Band gaps of crystals that contain sulfur

I calculated the band gaps of 8 crystals that contain sulfur with LDA, running GPAW 26.7.0, and set out the values in the table below. Before these calculations, I relaxed the structures with a different method, PBEsol. Unlike the other columns, the mean atomic mass requires no calculation of the kind described here, since it is fixed by the formula.

| crystal | structure | mean atomic mass (u) | band gap (eV) |
|---|---|---|---|
| KCSN | Pbcm | 24.29 | 3.79 |
| CdBiS2Cl | Pnma | 84.19 | 1.82 |
| Na2Cd3Se2S2 | Cmm2 | 67.25 | 0.88 |
| ZnHgSnSe2S2 | C2 | 86.68 | 0.74 |
| Bi4Te3S3 | Cm | 131.49 | 0.52 |
| CuAsS2 | R3m | 50.65 | 0.42 |
| Mn2Co3S2 | R-3m | 50.11 | 0.00 |
| Zn3PtSiS2 | R-3m | 69.06 | 0.00 |

I have looked for a pattern linking band gap and mean atomic mass in these data and found none that is clear.

Band gaps calculated with LDA are usually smaller than measured ones.